# Results for point defects in crystals that contain niobium: density of states near the Fermi level and maximum shift of a host atom

Calculations with r2SCAN, carried out in VASP, provided the density of states near the Fermi level and maximum shift of a host atom of the 8 point defects in crystals that contain niobium given in the table.

| crystal | crystal structure | defect | DOS within 0.4 eV of the Fermi level (states/eV per atom) | max. shift of a host atom (Å) |
|---|---|---|---|---|
| Ta2NbC3 | P-3m1 | C vacancy (next to 3 Nb and 3 Ta), cell of 23 atoms | 0.348 | 0.0 |
| NbRuO4 | Cmmm | O vacancy (next to 1 Nb and 2 Ru), cell of 23 atoms | 0.480 | 0.6 |
| Nb3Ga2 | P4/mbm | Nb vacancy (6-fold site), cell of 29 atoms | 0.494 | 0.3 |
| ZrTaNb2N4 | P-6m2 | Zr-on-Nb antisite, cell of 32 atoms | 0.257 | 0.0 |
| NbAlWC | P6_3mc | Al-on-W antisite, cell of 32 atoms | 0.403 | 0.0 |
| HfTi2NbSi8 | Pm | Si vacancy (site 7 of 8), cell of 23 atoms | 0.296 | 0.1 |
| Ti5Nb3Si8 | Cmmm | Ti vacancy (site 3 of 3), cell of 31 atoms | 0.588 | 0.2 |
| HfNbC2 | P4/mmm | Hf-on-Nb antisite, cell of 32 atoms | 0.241 | 0.0 |

The mean maximum shift of a host atom amounts to 0.0 Å for the 3 crystals that contain carbon and to 0.2 Å for all other crystals in the table. The maximum shifts of a host atom and densities of states near the Fermi level in the table are broadly correlated: crystals with a larger maximum shift of a host atom mostly show a higher density of states near the Fermi level. One deviation from the trend is found when the O vacancy in NbRuO4 is compared with the Ti vacancy in Ti5Nb3Si8: with a larger maximum shift of a host atom (0.6 Å against 0.2 Å), the O vacancy in NbRuO4 nevertheless has a density of states near the Fermi level that is lower (0.480 states/eV per atom against 0.588 states/eV per atom).